### Table of defect formation energy, outward shift of the neighbours and density of states near the Fermi level for tellurium vacancies

The table below holds the defect formation energy, outward shift of the neighbours and density of states near the Fermi level for 20 tellurium vacancies. All values are computed with rVV10 in the unnamed plane-wave code.

```
crystal      crystal structure                                       defect  defect formation energy (eV)  mean outward shift of neighbours (Å)  DOS within 0.4 eV of the Fermi level (states/eV per atom)
Zr3TiTe7Se                P3m1   Te vacancy (site 4 of 7), cell of 35 atoms                          2.49                                   0.3                                                       0.58
Zr2HfNbTe8                C2/m   Te vacancy (site 2 of 4), cell of 23 atoms                          2.60                                   0.4                                                       0.49
W2Mo2Te7Se                  Pm   Te vacancy (site 5 of 7), cell of 23 atoms                          2.53                                   0.0                                                       0.42
Sn2TeSeS2                   P1   Te vacancy (site 1 of 2), cell of 23 atoms                          0.45                                   0.0                                                       0.27
V2Mo2Te7Se                P3m1   Te vacancy (site 6 of 7), cell of 35 atoms                          0.74                                   0.5                                                       0.39
ZrTe2                CdI2 type                 Te vacancy, cell of 26 atoms                          2.48                                   0.3                                                       0.41
Ge2SnSb2Te6                R3m   Te vacancy (site 6 of 6), cell of 32 atoms                          1.95                                   0.4                                                       0.34
WMoTe4                  P2_1/m   Te vacancy (site 2 of 4), cell of 23 atoms                          1.86                                   0.1                                                       0.39
ZrPtTeS3                  P3m1                 Te vacancy, cell of 23 atoms                          1.54                                   0.0                                                       0.39
VMoTe3S                   P3m1   Te vacancy (site 1 of 3), cell of 23 atoms                          1.16                                   0.4                                                       0.46
ZrMoTe4                 P2_1/m   Te vacancy (site 4 of 4), cell of 23 atoms                          1.94                                   0.1                                                       0.51
NbMoTe4                  P-6m2  Te vacancy (next to 3 Nb), cell of 23 atoms                          1.78                                   0.3                                                       0.31
Ge3Bi2Te6                  R3m   Te vacancy (site 2 of 6), cell of 32 atoms                          1.96                                   0.3                                                       0.35
ReMo3Te8                  Pmm2   Te vacancy (site 4 of 4), cell of 23 atoms                          2.62                                  −0.1                                                       0.41
Sc2GeTe2Se2                R3m  Te vacancy (next to 3 Ge), cell of 27 atoms                          1.84                                  −0.2                                                       0.29
TiWMo2Te8                 Imm2   Te vacancy (site 3 of 4), cell of 23 atoms                          2.85                                  −0.1                                                       0.58
GaAuSb2Te5                P3m1   Te vacancy (site 4 of 5), cell of 35 atoms                          1.25                                  −0.1                                                       0.48
CuTe                      Pmmn                 Te vacancy, cell of 31 atoms                          1.13                                   0.1                                                       0.48
Hf5Te3Se7                 P3m1   Te vacancy (site 1 of 3), cell of 44 atoms                          2.64                                   0.3                                                       0.33
SnPbTeSe2                  R3m                 Te vacancy, cell of 34 atoms                          0.58                                   0.3                                                       0.53
```

Knowing the density of states near the Fermi level of a crystal in this table tells little about its defect formation energy.